**Formation energy, density and volume per atom across a set of crystals of space group Cm**

We calculated the formation energy, density and volume per atom of 9 crystals of space group Cm with PBE+D3(BJ), using VASP. The results are shown in the table below. The mean atomic mass is not a result of the calculations. It follows directly from the chemical formula.

| crystal | mean atomic mass (u) | formation energy (eV/atom) | density (g/cm³) | volume per atom (Å³) |
|---|---|---|---|---|
| HgSnSe2 | 119.3 | -0.25 | 7.53 | 26.302 |
| In6Te5S | 113.2 | -0.31 | 6.35 | 29.619 |
| NbW3Se4S4 | 90.7 | -0.81 | 7.98 | 18.867 |
| PtSn3Se2S6 | 75.1 | -0.47 | 5.66 | 22.042 |
| ReMo3Se2S6 | 68.7 | -0.78 | 6.42 | 17.755 |
| ZnBe2CdSe4 | 64.0 | -0.64 | 5.14 | 20.680 |
| AlGa4InSe3S3 | 62.8 | -0.64 | 4.40 | 23.685 |
| ZrNbMo4S12 | 52.9 | -1.07 | 4.94 | 17.794 |
| GaB3Sb2N2 | 46.7 | 0.03 | 5.22 | 14.860 |

Among these crystals, the volume per atom is largest for In6Te5S, where it reaches 29.619 Å³. It is smallest for GaB3Sb2N2, at 14.860 Å³. In this table, a higher mean atomic mass mostly comes with a larger volume per atom. We should read this as a tendency, since not every pair of crystals follows it. One exception is given by NbW3Se4S4 and AlGa4InSe3S3, with values of mean atomic mass of 90.7 u and 62.8 u and values of volume per atom of 18.867 Å³ and 23.685 Å³. Here the crystal with the higher mean atomic mass, NbW3Se4S4, has the smaller volume per atom.